The table lists 14 crystals that contain niobium with their mean nearest-neighbour distance, density and formation energy, calculated with PET-MAD-S 1.6 in UPET 0.3.1.

```
crystal     structure  mean nearest-neighbour distance (Å)  density (g/cm³)  formation energy (eV/atom)
NbIr3      Cu3Au type                               2.7581             18.7                      -0.666
Ta3Nb3CN2          P3                               2.1621             11.7                      -0.938
HfNbN2             Cm                               2.2028             11.0                      -1.579
HfNbC2         P4/mmm                               2.2736             10.4                      -0.914
Hf2TiNbN2        Amm2                               2.1239             10.3                      -1.325
NbMo             Cmmm                               2.7893              9.3                      -0.042
TiTaNb2N4         R3m                               2.1519              9.3                      -1.333
TiNb2N3          C2/c                               2.1357              7.4                      -1.435
ZrNbC2           R-3m                               2.2764              7.2                      -0.888
ZrNbC             R3m                               2.2203              6.9                      -0.633
Nb4AsP3            P1                               2.5423              6.8                      -1.025
NbAlN          P4/nmm                               2.3551              5.6                      -0.701
Ti7Nb           Im-3m                               2.8280              5.1                       0.121
LiNbSe3          C2/m                               2.5997              4.9                      -0.951
```

- Ti7Nb has the largest mean nearest-neighbour distance (2.8280 Å) and Hf2TiNbN2 the smallest mean nearest-neighbour distance (2.1239 Å).
- A tendency is seen for the formation energy to be higher in crystals whose mean nearest-neighbour distance is larger.
- An exception is LiNbSe3: its mean nearest-neighbour distance is larger than that of ZrNbC (2.5997 Å against 2.2203 Å), yet its formation energy is lower (-0.951 eV/atom against -0.633 eV/atom).